Below are the calculated volume per atom, formation energy and maximum zone-centre phonon frequency without LO shift of 14 crystals of three elements. All values come from MACE-MPA-0 calculations in MACE.

<table>
<tr><th>crystal</th><th>volume per atom (Å³)</th><th>formation energy (eV/atom)</th><th>max. phonon at Γ, no LO shift (cm⁻¹)</th></tr>
<tr><td>InCuPd (P3m1)</td><td>16.230</td><td>−0.22</td><td>182.64</td></tr>
<tr><td>NiCu2Pt (Pmm2)</td><td>12.730</td><td>−0.06</td><td>224.90</td></tr>
<tr><td>Sr3SiSe (P3m1)</td><td>35.335</td><td>−0.76</td><td>238.83</td></tr>
<tr><td>GaSbP2 (P-4m2)</td><td>24.668</td><td>0.02</td><td>261.55</td></tr>
<tr><td>ZrMn4Al8 (I4/mmm)</td><td>14.503</td><td>−0.38</td><td>336.74</td></tr>
<tr><td>Al2SbP (P-4m2)</td><td>24.747</td><td>−0.33</td><td>360.30</td></tr>
<tr><td>Al2AsP (R3m)</td><td>21.932</td><td>−0.55</td><td>396.19</td></tr>
<tr><td>Gd2AsO2 (I4/mmm)</td><td>18.939</td><td>−2.72</td><td>523.64</td></tr>
<tr><td>HfNb3O8 (Immm)</td><td>12.407</td><td>−2.83</td><td>566.64</td></tr>
<tr><td>ZrGeC2 (R3m)</td><td>14.410</td><td>0.33</td><td>582.26</td></tr>
<tr><td>AlPN2 (R3m)</td><td>10.782</td><td>−0.28</td><td>615.99</td></tr>
<tr><td>TiWC2 (R-3m)</td><td>10.160</td><td>−0.48</td><td>658.07</td></tr>
<tr><td>FeCo3B4 (Cm)</td><td>7.839</td><td>−0.34</td><td>702.99</td></tr>
<tr><td>HfSi7C8 (R3m)</td><td>11.241</td><td>−0.17</td><td>855.68</td></tr>
</table>

For these crystals, the volume per atom and the formation energy appear unrelated. ZrGeC2 shows the highest formation energy in the table, 0.33 eV/atom, while HfNb3O8 shows the lowest, −2.83 eV/atom.